This table holds calculated values, not measured ones: the maximum atomic spin moment and maximum gap near the Fermi level of 7 point defects in crystals that contain indium, obtained with PBEsol+D3 in SIESTA 5.4.2. The geometries were fixed in advance by a relaxation with r2SCAN, and these calculations used them as they were.

| crystal | crystal structure | defect | max. spin moment of an atom (μB) | max. gap near the Fermi level (eV) |
|---|---|---|---|---|
| Mg2InSbN4 | Pmn2_1 | Au-doped, cell of 32 atoms | 0.277 | 0.34 |
| AlIn2As2P | Imm2 | In vacancy, cell of 29 atoms | 0.334 | 0.60 |
| GaInSe2 | – | Pb-doped, sheet, cell of 32 atoms | 0.257 | 0.80 |
| InF3 | R-3c | Zn-doped, cell of 32 atoms | 0.186 | 3.66 |
| Al2Ga3InN6 | Cm | Ga vacancy (site 3 of 3), cell of 35 atoms | 0.561 | 1.41 |
| In2O3 | R-3c | 25% Cd | 0.178 | 0.91 |
| Mg2InPN4 | Pmn2_1 | Hg-doped, cell of 64 atoms | 0.311 | 1.63 |

There is no clear tendency linking the maximum gaps near the Fermi level and the maximum atomic spin moments of these crystals.